### Calculated longitudinal speed of sound and bulk modulus in crystals that contain aluminium

Here 10 crystals that contain aluminium are listed with longitudinal speed of sound and bulk modulus. These values were calculated in UPET with PET-OMat-S. Unlike the other columns, the mean atomic mass follows directly from the formula.

| crystal | structure | longitudinal speed of sound (km/s) | mean atomic mass (u) | bulk modulus (GPa) |
|---|---|---|---|---|
| Al5GaAsPN4 | P3 | 7.82 | 30.5 | 125 |
| NbAl2Ru3 | P-3m1 | 6.39 | 75.0 | 215 |
| Al4SeS3 | Pm | 4.78 | 35.4 | 31 |
| TiAl2Co4W | P4/mmm | 5.95 | 65.2 | 186 |
| AlIn3Ag4Se8 | C2 | 3.49 | 89.7 | 45 |
| YMn2Al3 | P6/mmm | 6.17 | 46.6 | 99 |
| YAl2GaN4 | Cm | 7.25 | 33.6 | 148 |
| Nb6AlIn | Pm-3 | 4.59 | 87.4 | 142 |
| Nb3Mn3Al2 | R3m | 5.47 | 62.2 | 133 |
| Al3GaSb4 | Amm2 | 4.45 | 79.7 | 49 |

Where the mean atomic mass is higher, the longitudinal speed of sound is usually lower. Compare NbAl2Ru3 with Al4SeS3. The mean atomic mass of NbAl2Ru3 is higher: 75.0 u against 35.4 u. The longitudinal speed of sound of NbAl2Ru3 is higher: 6.39 km/s against 4.78 km/s. Of the crystals in the table, Al5GaAsPN4 has the highest longitudinal speed of sound, at 7.82 km/s. The lowest longitudinal speed of sound belongs to AlIn3Ag4Se8, at 3.49 km/s. In the table, 3 crystals contain gallium. Their mean longitudinal speed of sound is 6.51 km/s, against 5.26 km/s for the rest.